Calculations with r2SCAN in VASP gave the change in volume per atom and maximum gap near the Fermi level listed here for 7 nitrogen-doped crystals.

```
crystal    crystal structure                                                               defect  change in volume (%)  max. gap near the Fermi level (eV)
GaAlP2                   R3m                                            N-doped, cell of 28 atoms                  -4.5                                0.89
Al4C3                   R-3m  N-doped, −1.5% biaxial strain in the (0001) plane, cell of 28 atoms                  -0.3                                1.44
NaO                    P-62m                                            N-doped, cell of 36 atoms                   1.0                                1.20
ZnS                 wurtzite                                            N-doped, cell of 36 atoms                  -2.8                                2.62
HfO2                P4_2/nmc                                            N-doped, cell of 24 atoms                   0.8                                3.11
Be2C            antifluorite                                            N-doped, cell of 24 atoms                  -0.1                                0.79
In2SiGeO7                 Cm                                            N-doped, cell of 33 atoms                   0.8                                1.87
```

Of all entries, N-doped NaO has the largest change in volume per atom (1.0 %) and N-doped GaAlP2 the smallest (-4.5 %). No clear connection between the change in volume per atom and the maximum gap near the Fermi level appears in these data.